Listed here are 8 crystals of space group C2 together with their formation energy, Young's modulus and mean nearest-neighbour distance, as calculated in UPET at the PET-OMat-S level. Unlike the other columns, the mean atomic mass is fixed by the formula and was not calculated.

| crystal | mean atomic mass (u) | formation energy (eV/atom) | Young's modulus (GPa) | mean nearest-neighbour distance (Å) |
|---|---|---|---|---|
| In2CuAuSn6 | 120.2 | -0.06 | 36.5 | 2.809 |
| Mg3HgGe2Se8 | 75.0 | -0.65 | 38.6 | 2.474 |
| CsRbLa2Si8 | 60.1 | -0.12 | 59.3 | 2.692 |
| Al7Sb4P3 | 54.9 | -0.32 | 88.6 | 2.480 |
| NbCrP8 | 39.3 | -0.29 | 176.4 | 2.249 |
| Fe2CoNi3 | 57.8 | -0.03 | 204.7 | 2.481 |
| Fe3Ni3C2 | 46.0 | 0.06 | 215.6 | 1.894 |
| Fe6NiPtB8 | 42.2 | -0.27 | 308.1 | 1.978 |

Crystals with a higher Young's modulus generally have a lower mean atomic mass, though not without exception. The tendency does not hold for Fe3Ni3C2 and NbCrP8. Although Fe3Ni3C2 has a higher Young's modulus (215.6 GPa, against 176.4 GPa for NbCrP8), its mean atomic mass of 46.0 u is higher than the 39.3 u of NbCrP8. The 3 crystals that contain iron have a mean Young's modulus of 242.8 GPa. For the remainder the mean is 79.9 GPa.